Crystals of space group P4/mmm: calculated mean nearest-neighbour distance, Poisson's ratio and elastic constant C11

We calculate the mean nearest-neighbour distance, Poisson's ratio and elastic constant C11 of 10 crystals of space group P4/mmm with PET-OMAD-S, using UPET 0.3.1, and collect the results in the table below. The mean atomic mass is not a result of the calculations. It follows directly from the formula. Calculations like these leave open whether every crystal in the list can be made, and some of them exist only on paper.

```
crystal    mean atomic mass (u)  mean nearest-neighbour distance (Å)  Poisson's ratio  C11 (GPa)
TiIn                         81                                 2.96             0.27     174.52
Zn3SnTe4                    103                                 2.83             0.34      84.74
ZrTiTaAl5                    57                                 2.82             0.25     168.70
GaInSe2                      86                                 2.82             0.35      85.47
GaPt6Pb                     181                                 2.75             0.38     244.76
TaCo2Rh                     100                                 2.60             0.26     383.33
TaNbP2                       84                                 2.51             0.36     259.87
ZnNi                         62                                 2.49             0.30     252.70
Sc2AlInN4                    36                                 2.10             0.23     408.91
Sr2VInO6                     44                                 2.09             0.30     276.90
```

As the mean nearest-neighbour distance rises, the elastic constant C11 tends to fall. TiIn does not fit this tendency: its mean nearest-neighbour distance is larger than that of GaInSe2 (2.96 Å against 2.82 Å), yet its elastic constant C11 is higher, 174.52 GPa against 85.47 GPa. Compare TaCo2Rh and ZnNi as well. Of the two, TaCo2Rh shows the larger mean nearest-neighbour distance, 2.60 Å against 2.49 Å, and still its elastic constant C11 of 383.33 GPa is higher than the 252.70 GPa of ZnNi. Of all entries, Sc2AlInN4 shows the highest elastic constant C11 (408.91 GPa) and Zn3SnTe4 the lowest (84.74 GPa). Sc2AlInN4 (2.10 Å) and Sr2VInO6 (2.09 Å) hardly differ in mean nearest-neighbour distance. Their elastic constant C11 values, 408.91 GPa and 276.90 GPa, differ clearly.